Please find below the maximum atomic spin moment and maximum gap near the Fermi level of 6 point defects in crystals that contain nitrogen, which I calculated with PBE0@PBE in GPAW. For the structures themselves, I relied on an earlier relaxation with PBE.

```
crystal  crystal structure                                     defect  max. spin moment of an atom (μB)  max. gap near the Fermi level (eV)
B3PN2                   Cm  P vacancy (site 2 of 2), cell of 35 atoms                             0.070                                1.50
Si5GeN8                I-4                 Bi-doped, cell of 56 atoms                             0.124                                2.08
Ge3N4                 P31c           N interstitial, cell of 29 atoms                             0.176                                2.85
AlN               wurtzite               Al vacancy, cell of 35 atoms                             0.221                                2.97
Al5GaN6               P31m                                    5.56% C                             0.173                                3.01
Si3N4                 P31c                  C-doped, cell of 28 atoms                             0.229                                3.45
```

The maximum atomic spin moment is largest for C-doped Si3N4 and smallest for the P vacancy in B3PN2, at 0.229 μB and 0.070 μB. The maximum atomic spin moment and the maximum gap near the Fermi level tend to rise together: crystals with a larger maximum atomic spin moment mostly show a larger maximum gap near the Fermi level. An exception can be seen in the N interstitial in Ge3N4, whose maximum atomic spin moment (0.176 μB) is larger than that of Al5GaN6 with 5.56% C (0.173 μB), while its maximum gap near the Fermi level (2.85 eV) is smaller than that of Al5GaN6 with 5.56% C (3.01 eV).